Table of calculated densities of states near the Fermi level for crystals of space group Imm2

The densities of states near the Fermi level reported here for 10 crystals of space group Imm2 are calculated values. They were obtained with Quantum ESPRESSO, using LDA. All calculations were performed on structures previously relaxed with PBEsol. The mean atomic mass depends only on the chemical formula and is therefore not a result of the calculations.

| crystal | DOS within 0.2 eV of the Fermi level (states/eV per atom) | mean atomic mass (u) |
|---|---|---|
| La2GaNi2As | 0.630 | 89.98 |
| GaIn2As2N | 0.111 | 77.20 |
| TaNbN2 | 0.077 | 75.47 |
| HfTiWN3 | 0.385 | 75.37 |
| HfMo4CN4 | 0.513 | 63.03 |
| Zr4HfCN4 | 0.311 | 61.14 |
| Hf2Ti3SiCN3 | 0.412 | 58.27 |
| Ca2MgZnPd | 0.593 | 55.25 |
| ZrTiNbN3 | 0.392 | 45.67 |
| HfTi4CN4 | 0.359 | 43.80 |

A systematic dependence of the density of states near the Fermi level on the mean atomic mass cannot be identified from these data.